Computed density of states near the Fermi level and defect formation energy for a set of point defects in crystals that contain selenium

Values of density of states near the Fermi level and defect formation energy are given for 17 point defects in crystals that contain selenium. They were obtained from PBE+D3(BJ) calculations run in GPAW.

<table>
<tr><th>crystal</th><th>crystal structure</th><th>defect</th><th>DOS within 0.4 eV of the Fermi level (states/eV per atom)</th><th>defect formation energy (eV)</th></tr>
<tr><td>Hf2TeSe3</td><td>P3m1</td><td>Se-on-Te antisite, cell of 24 atoms</td><td>0.152</td><td>−0.78</td></tr>
<tr><td>TaWMo2Se8</td><td>P-6m2</td><td>W-on-Mo antisite, cell of 36 atoms</td><td>0.204</td><td>0.35</td></tr>
<tr><td>Pt3Se5S</td><td>P3m1</td><td>Pt-on-S antisite, cell of 36 atoms</td><td>0.236</td><td>1.01</td></tr>
<tr><td>Hf4Te5Se3</td><td>P3m1</td><td>Se interstitial, cell of 37 atoms</td><td>0.239</td><td>1.59</td></tr>
<tr><td>NbMoSe4</td><td>P-6m2</td><td>Se-on-Nb antisite, cell of 24 atoms</td><td>0.248</td><td>3.88</td></tr>
<tr><td>Pt3Se4S2</td><td>R3</td><td>S vacancy (site 2 of 2), cell of 35 atoms</td><td>0.252</td><td>1.88</td></tr>
<tr><td>VMoSe2S2</td><td>P3m1</td><td>S-on-Se antisite (next to 3 Mo), cell of 24 atoms</td><td>0.276</td><td>−0.53</td></tr>
<tr><td>NbWSe3S</td><td>P3m1</td><td>S interstitial, cell of 25 atoms</td><td>0.297</td><td>1.89</td></tr>
<tr><td>TaW2MoSe8</td><td>Pmm2</td><td>Ta-on-W antisite (site 1 of 2), cell of 24 atoms</td><td>0.306</td><td>−0.67</td></tr>
<tr><td>Pt3TeSe5</td><td>P3m1</td><td>Se vacancy (site 4 of 5), cell of 35 atoms</td><td>0.312</td><td>1.93</td></tr>
<tr><td>GeSnSe4</td><td>P-3m1</td><td>Sn-on-Se antisite (next to 3 Sn), cell of 24 atoms</td><td>0.360</td><td>0.14</td></tr>
<tr><td>HfTi4Se10</td><td>P-3m1</td><td>Se vacancy (site 4 of 5), cell of 44 atoms</td><td>0.376</td><td>2.41</td></tr>
<tr><td>TaWSeS3</td><td>P3m1</td><td>Se vacancy, cell of 23 atoms</td><td>0.408</td><td>3.26</td></tr>
<tr><td>TaNbW2Se8</td><td>P-6m2</td><td>Se vacancy (site 4 of 4), cell of 35 atoms</td><td>0.419</td><td>3.11</td></tr>
<tr><td>Zr2Te3Se</td><td>P3m1</td><td>Te vacancy (site 1 of 3), cell of 23 atoms</td><td>0.506</td><td>2.03</td></tr>
<tr><td>TiMoSe4</td><td>P-6m2</td><td>Mo vacancy, cell of 23 atoms</td><td>0.597</td><td>5.26</td></tr>
<tr><td>ScNbSe2S2</td><td>P3m1</td><td>Sc vacancy, cell of 23 atoms</td><td>0.654</td><td>5.50</td></tr>
</table>

A higher density of states near the Fermi level mostly goes with a higher defect formation energy in these crystals. A deviation: the Sn-on-Se antisite in GeSnSe4 has density of states near the Fermi level 0.360 states/eV per atom and defect formation energy 0.14 eV, while the Se-on-Nb antisite in NbMoSe4 has density of states near the Fermi level 0.248 states/eV per atom and defect formation energy 3.88 eV. Although the density of states near the Fermi level of the Sn-on-Se antisite in GeSnSe4 is higher, its defect formation energy is lower. The density of states near the Fermi level of the Ta-on-W antisite in TaW2MoSe8, 0.306 states/eV per atom, is close to that of the Se vacancy in Pt3TeSe5, 0.312 states/eV per atom. Their defect formation energy differs markedly, −0.67 eV against 1.93 eV. The defect formation energy ranges from −0.78 eV for the Se-on-Te antisite in Hf2TeSe3 to 5.50 eV for the Sc vacancy in ScNbSe2S2. The 4 crystals that contain niobium have a mean defect formation energy of 3.59 eV, the remaining ones 1.38 eV.